**Volume per atom and transverse speed of sound of crystals of space group P-4m2: calculated values**

The table lists the volume per atom and transverse speed of sound of 12 crystals of space group P-4m2, which I calculated with r2SCAN in VASP 6.6.1.

| crystal | volume per atom (Å³) | transverse speed of sound (km/s) |
|---|---|---|
| AgInTe2 | 34.03 | 1.6 |
| In3AuP2Te2 | 29.37 | 1.9 |
| AgGaS2 | 21.41 | 2.2 |
| GeSiC2 | 11.10 | 6.2 |
| In3CuP2Te2 | 27.92 | 2.3 |
| Si7Ge | 20.40 | 5.0 |
| Mg2TeSe | 29.76 | 2.1 |
| Sc2AlInN4 | 13.68 | 3.5 |
| La2O3 | 18.64 | 2.5 |
| SiGe3 | 22.12 | 3.6 |
| Ge3Sn | 25.82 | 2.8 |
| InAlN2 | 12.78 | 3.9 |

The volume per atom ranges from 11.10 Å³ for GeSiC2 to 34.03 Å³ for AgInTe2. The volume per atom and the transverse speed of sound tend to run against each other: a larger volume per atom mostly comes with a lower transverse speed of sound.

An exception to this tendency: SiGe3 has a volume per atom of 22.12 Å³, above the 18.64 Å³ of La2O3, but its transverse speed of sound (3.6 km/s) is higher than that of La2O3 (2.5 km/s). For the 4 crystals that contain tellurium, the volume per atom averages 30.27 Å³, while the others average 18.24 Å³.